The maximum gap near the Fermi level and distance to the site's neighbours given below for 16 point defects in crystals that contain titanium come from calculations with PBE in VASP.

\begin{tabular}{lrrrr}
\hline
crystal & crystal structure & defect & max. gap near the Fermi level (eV) & mean distance to neighbours (Å) \\
\hline
TiSiN2O & Cm & 25\% F & 1.97 & 1.948 \\
SrTiO3 & cubic perovskite & 25\% Bi & 0.50 & 2.148 \\
TiPtSi & I-4m2 & 12.5\% Ta, −0.8\% biaxial strain in the (001) plane & 0.86 & 2.559 \\
TiPtGe & half-Heusler & Ni-doped, cell of 24 atoms & 0.89 & 2.500 \\
KNaTiF6 & F-43m & Ba-doped, cell of 36 atoms & 4.83 & 2.885 \\
ZrHfTi2O8 & Pm & P-doped, cell of 24 atoms & 0.96 & 2.531 \\
TiSiO4 & Pnc2 & Zr-doped, cell of 24 atoms & 2.32 & 2.091 \\
TiSi2GeN4O2 & P1 & 16.7\% Cl & 2.91 & 2.296 \\
HfTiO4 & P2\_12\_12 & V-doped, cell of 24 atoms & 1.58 & 1.978 \\
PbTiO3 & P4mm & 5.56\% N & 1.62 & 1.826 \\
Ba2ZrTiO6 & Fm-3m & Pb-doped, cell of 40 atoms & 2.30 & 2.909 \\
ZrTiPb2O6 & P4mm & 8.33\% Cl & 2.63 & 2.563 \\
BaTiO3 & Amm2 & 5.56\% Cl, +0.5\% biaxial strain in the (001) plane & 2.05 & 2.426 \\
TiSiC2 & P3m1 & Bi-doped, cell of 48 atoms & 0.84 & 2.294 \\
Ti3MnO8 & P6\_3mc & Sn-doped, cell of 24 atoms & 1.70 & 2.086 \\
TiO2 & P4\_2/mnm & N-doped, cell of 24 atoms & 1.10 & 2.011 \\
\hline
\end{tabular}

The maximum gap near the Fermi level does not follow the distance to the site's neighbours in any evident way here.